**Band gaps of crystals of space group Cc**

We now look at 10 crystals of space group Cc. Their band gaps, as given below, come from r2SCAN calculations carried out in VASP. The crystal structures were not relaxed with the same method. That step had already been done with PBE. Unlike the other columns, the mean atomic mass needs no calculation of the crystal. The formula fixes it.

```
crystal   mean atomic mass (u)  band gap (eV)
Si2GeN4                     26          3.726
SrLiB3S6                    29          3.266
MgZn2O3                     34          1.940
HfSi2N4                     42          2.301
ReMoO5                      52          0.000
In2PbO4                     72          2.824
InHgAsS3                    81          1.022
BaSeS                       83          1.378
PdPtSi2                     89          0.000
In2Se3                      93          0.977
```

Crystals with a higher mean atomic mass mostly have a smaller band gap, although this is a tendency rather than a strict rule. Not every pair follows this. Although BaSeS has a higher mean atomic mass than ReMoO5 (83 u against 52 u), its band gap is larger (1.378 eV against 0.000 eV).